Point defects in crystals that contain arsenic: gap between filled and empty levels and defect formation energy

The table below holds calculated values of gap between filled and empty levels and defect formation energy for 7 point defects in crystals that contain arsenic. All of them come from PBEsol runs in GPAW 26.7.0.

\begin{tabular}{lrrrr}
\hline
crystal & crystal structure & defect & gap between filled and empty levels (eV) & defect formation energy (eV) \\
\hline
Al6SbAs3P2 & Cm & Sb-on-P antisite, cell of 36 atoms & 1.05 & 1.17 \\
AlInAs2 & P-4m2 & Al-on-In antisite, cell of 32 atoms & 0.71 & -0.44 \\
Ga3AlAs4 & Pmm2 & As-on-Al antisite, cell of 32 atoms & 0.18 & 2.29 \\
In5Sb2As2P & Cm & Sb-on-As antisite (site 2 of 2), cell of 30 atoms & 0.02 & 0.30 \\
Al3In3Sb5As & Pm & Al vacancy (next to 4 Sb), cell of 23 atoms & 0.00 & 2.15 \\
NaZnAs & P4/nmm & Na-on-As antisite, +2.25\% biaxial strain in the (001) plane, cell of 24 atoms & 0.00 & 2.65 \\
In2AsP & P-4m2 & In vacancy, cell of 31 atoms & 0.00 & 3.80 \\
\hline
\end{tabular}

In most pairs of crystals, the one with the larger gap between filled and empty levels has the lower defect formation energy. The Sb-on-P antisite in Al6SbAs3P2 and the Al-on-In antisite in AlInAs2 go against this tendency: the Sb-on-P antisite in Al6SbAs3P2 has the larger gap between filled and empty levels (1.05 eV against 0.71 eV), yet its defect formation energy is higher (1.17 eV against −0.44 eV). The 4 crystals that contain aluminium have a mean gap between filled and empty levels of 0.48 eV, the others one of 0.01 eV.

All defects here are neutral. Their energies assume that atoms are exchanged with the pure elements.